Crystals of space group Cm that contain selenium, net spin moments per atom

Listed below are the net spin moments per atom of 6 crystals of space group Cm that contain selenium, as calculated with PBE in VASP. The crystal structures had been relaxed with PBEsol before these calculations. The mean atomic mass in the table is not a calculated result. It follows directly from the formula.

| crystal | net moment per atom (μB) | mean atomic mass (u) |
|---|---|---|
| Li3Fe3Se4 | 1.07 | 50.42 |
| Fe3Ni3Se4 | 0.90 | 65.95 |
| Fe3Cu3Se4 | 0.63 | 67.41 |
| Fe3Ag3Se4 | 1.00 | 80.70 |
| MnCdTeSe | 0.00 | 93.48 |
| CdCoTeSe | 0.00 | 94.48 |

In most cases, the crystal with the higher mean atomic mass has the smaller net spin moment per atom. This does not hold for Fe3Ag3Se4 and Fe3Ni3Se4. The mean atomic mass of Fe3Ag3Se4 is higher (80.70 u against 65.95 u), but its net spin moment per atom of 1.00 μB is larger than the 0.90 μB of Fe3Ni3Se4.